Band gap and ionisation energy were calculated for 9 films that contain aluminium with PBEsol+D3(BJ) in VASP and are collected below. Before the runs, all structures had been relaxed with PBEsol.

\begin{tabular}{lrrrr}
\hline
crystal & crystal structure & film & band gap (eV) & ionisation energy (eV) \\
\hline
Al2Ga2In2Sb3As3(10-10) & – & 7 Å, Sb at the surface & 0.1 & 4.06 \\
AlGaAsN(11-20) & P3m1 & 10.6 Å & 0.3 & 4.48 \\
Al3InSb3As(11-20) & R3m & 13.0 Å & 0.3 & 4.74 \\
AlGaInAs3(10-10) & – & 7 Å, As at the surface & 0.9 & 4.93 \\
AlBN2(11-20) & P3m1 & 10.0 Å & 2.6 & 5.06 \\
GaAlAs2(010) & Pmc2\_1 & 20.8 Å & 1.1 & 5.08 \\
AlGa3In2As6(10-10) & P31m & 6.1 Å & 0.8 & 5.20 \\
AlGaInP3(11-20) & P3m1 & 7.9 Å & 1.3 & 5.46 \\
AlN(10-10) & wurtzite & 5.4 Å & 2.5 & 5.76 \\
\hline
\end{tabular}

- Crystals with a higher ionisation energy mostly have a larger band gap as well.
- AlGa3In2As6(10-10) vs AlBN2(11-20): the ionisation energy of AlGa3In2As6(10-10) is higher (5.20 eV vs 5.06 eV), its band gap smaller (0.8 eV vs 2.6 eV). Contrary to the trend.
- 6 crystals contain arsenic. Their mean band gap is 0.6 eV, against 2.1 eV for the rest.